### On the distance to the site's neighbours, change in volume per atom and maximum gap near the Fermi level of sodium-doped crystals

The following table holds calculated distance to the site's neighbours, change in volume per atom and maximum gap near the Fermi level for 11 sodium-doped crystals. The calculations used r2SCAN and were run in the unnamed code.

| crystal | crystal structure | defect | mean distance to neighbours (Å) | change in volume (%) | max. gap near the Fermi level (eV) |
|---|---|---|---|---|---|
| Li7TaO6 | R3 | Na-doped, cell of 28 atoms | 2.1886 | 3.536 | 4.92 |
| MgSiN2 | Pna2_1 | Na-doped, cell of 32 atoms | 2.2936 | 1.646 | 4.05 |
| ZnS | wurtzite | Na-doped, cell of 36 atoms | 2.5736 | 1.615 | 2.73 |
| Li2S | antifluorite | Na-doped, cell of 48 atoms | 2.6039 | 1.747 | 3.89 |
| InCdAgSe3 | Cm | Na-doped, cell of 36 atoms | 2.7658 | 0.220 | 0.38 |
| MgSe | wurtzite | Na-doped, cell of 36 atoms | 2.7991 | 1.390 | 3.21 |
| LiZrAlPd | F-43m | Na-doped, cell of 32 atoms | 2.8078 | 1.177 | 0.87 |
| ZnTe | wurtzite | Na-doped, cell of 36 atoms | 2.8836 | 1.564 | 1.75 |
| K2PdCl4 | P4/mmm | Na-doped, cell of 28 atoms | 3.0977 | -2.218 | 2.33 |
| SnPb2TeSe2 | Immm | Na-doped, cell of 30 atoms | 3.1106 | -0.794 | 0.31 |
| BaCuSi2P3 | P2_1/m | Na-doped, cell of 42 atoms | 3.3678 | -1.336 | 0.72 |

As a tendency, the distance to the site's neighbours is smaller in those crystals whose change in volume per atom is larger. Na-doped ZnTe and Na-doped InCdAgSe3 depart from this pattern. The change in volume per atom is larger for Na-doped ZnTe (1.564 %) than for Na-doped InCdAgSe3 (0.220 %), yet the distance to the site's neighbours of Na-doped ZnTe, at 2.8836 Å, is larger than the 2.7658 Å found for Na-doped InCdAgSe3. Among the crystals, 3 contain lithium. Their distances to the site's neighbours average 2.5334 Å, those of the others 2.8615 Å. The largest distance to the site's neighbours in the table belongs to Na-doped BaCuSi2P3, the smallest distance to the site's neighbours to Na-doped Li7TaO6.